Calculated c-axis Drude plasma energy, formation energy and volume per atom of crystals of space group P-6m2

All values in the table are calculated. They cover the c-axis Drude plasma energy, formation energy and volume per atom of 7 crystals of space group P-6m2 and come from r2SCAN runs in VASP.

```
crystal,c-axis Drude plasma energy (eV),formation energy (eV/atom),volume per atom (Å³)
TiCu2Mo,4.66,0.27,14.0
InCuAg2,8.12,0.13,17.5
TiTaCu2,4.84,0.24,14.8
InCuAu2,7.11,0.03,17.6
TaNbGe2,5.49,0.21,21.9
ZrWGe2,4.84,0.01,18.5
HfTaCu2,4.27,0.31,16.0
```

The c-axis Drude plasma energy ranges from 4.27 eV for HfTaCu2 to 8.12 eV for InCuAg2. Crystals with a higher c-axis Drude plasma energy tend to have a lower formation energy. The tendency does not hold for InCuAg2 against ZrWGe2: the c-axis Drude plasma energy is higher for InCuAg2 (8.12 eV against 4.84 eV), whereas its formation energy is higher (0.13 eV/atom against 0.01 eV/atom). The 3 crystals that contain tantalum have a mean c-axis Drude plasma energy of 4.87 eV, against 6.18 eV for the rest.